The 15 films that contain palladium in the table below were treated with PBE in VASP 6.6.1, and their calculated mean nearest-neighbour distance, surface energy, density of states near the Fermi level and net spin moment per atom are listed.

```
crystal        crystal structure   film  mean nearest-neighbour distance (Å)  surface energy (J/m²)  DOS within 0.2 eV of the Fermi level (states/eV per atom)  net moment per atom (μB)
FePd3(111)            Cu3Au type  4.5 Å                               2.5816                  1.403                                                       1.06                      1.05
CoPd(11-20)                 R-3m  5.4 Å                               2.4679                  1.657                                                       1.28                      1.13
MnCoNiPd(110)               Pmm2  6.5 Å                               2.4783                  1.600                                                       0.94                      1.66
Ni5Pd(100)                  C2/m  6.2 Å                               2.5041                  2.010                                                       1.94                      0.66
Co4Pd(010)                  Immm  7.1 Å                               2.4236                  2.189                                                       1.24                      1.50
MnCo2Pd(110)                P4mm  3.9 Å                               2.4059                  1.861                                                       1.17                      1.99
Fe3Pd(010)                  Cmmm  6.3 Å                               2.5037                  1.780                                                       0.93                      2.17
Ni2Pd(100)                  Immm  6.6 Å                               2.4750                  1.870                                                       1.84                      0.59
NiPd(10-10)                P-3m1  9.3 Å                               2.4937                  1.293                                                       1.63                      0.51
FePd(11-20)              WC type  4.1 Å                               2.5130                  1.634                                                       1.13                      1.74
Ni3Pd(100)                  Pmmn  6.3 Å                               2.5194                  1.624                                                       2.07                      0.63
Fe2PdPt(110)              P4/mmm  7.7 Å                               2.6192                  1.960                                                       1.00                      1.72
Fe3Pd2Pt(110)             P4/mmm  3.8 Å                               2.5499                  1.837                                                       1.04                      1.76
FeCo2Pd(110)                P4mm  5.6 Å                               2.4496                  1.998                                                       1.01                      1.71
CoNiPd(100)                 I4mm  6.6 Å                               2.4443                  1.913                                                       1.18                      1.02
```

The largest net spin moment per atom in the table is that of Fe3Pd(010) (2.17 μB), and the smallest is that of NiPd(10-10) (0.51 μB). Broadly speaking, the density of states near the Fermi level and the net spin moment per atom move in opposite directions: where the former is higher, the latter is usually smaller. The comparison of MnCo2Pd(110) with MnCoNiPd(110) runs counter to this trend. Although MnCo2Pd(110) has the higher density of states near the Fermi level of the two (1.17 states/eV per atom against 0.94 states/eV per atom), its net spin moment per atom is larger (1.99 μB against 1.66 μB). Although their densities of states near the Fermi level are nearly equal, at 1.17 states/eV per atom for MnCo2Pd(110) and 1.18 states/eV per atom for CoNiPd(100), the two crystals differ markedly in net spin moment per atom: 1.99 μB against 1.02 μB.